Calculated Poisson's ratio, Young's modulus, maximum zone-centre phonon frequency without LO shift and bulk modulus for crystals that contain carbon

This entry records Poisson's ratio, Young's modulus, maximum zone-centre phonon frequency without LO shift and bulk modulus for 10 crystals that contain carbon. None of the values are measured: each comes from a PBEsol calculation in GPAW.

```
crystal,structure,Poisson's ratio,Young's modulus (GPa),"max. phonon at Γ, no LO shift (cm⁻¹)",bulk modulus (GPa)
Y3TlC,Pm-3m,0.18,162.3,323.79,84.5
Sc3AlC,Pm-3m,0.18,208.1,464.00,106.8
Sc3SnC,Pm-3m,0.18,209.2,519.60,109.8
LiGaC,half-Heusler,0.14,279.9,537.74,130.7
Al4SeCN2,I-42m,0.26,210.2,801.10,143.8
GeC,wurtzite,0.19,358.7,762.88,190.3
Ge3C5,P-43m,0.18,426.1,835.20,225.2
TaNbCS,Imm2,0.22,415.6,568.67,250.9
ZrNbC2,P4/mmm,0.21,486.4,630.20,277.2
Hf2TaNbC4,P4/mmm,0.20,521.9,674.49,293.2
```

On the whole, crystals with a higher Young's modulus also have a higher maximum zone-centre phonon frequency without LO shift. The tendency is not without exceptions. It does not hold for TaNbCS against Al4SeCN2: Young's modulus 415.6 GPa against 210.2 GPa, but maximum zone-centre phonon frequency without LO shift 568.67 cm⁻¹ against 801.10 cm⁻¹, so the maximum zone-centre phonon frequency without LO shift of TaNbCS is lower. Of the crystals listed, Ge3C5 has the highest maximum zone-centre phonon frequency without LO shift, at 835.20 cm⁻¹, whilst Y3TlC has the lowest, at 323.79 cm⁻¹. Sc3SnC and Al4SeCN2 have almost the same Young's modulus (209.2 GPa and 210.2 GPa), yet their values of maximum zone-centre phonon frequency without LO shift differ clearly: 519.60 cm⁻¹ against 801.10 cm⁻¹.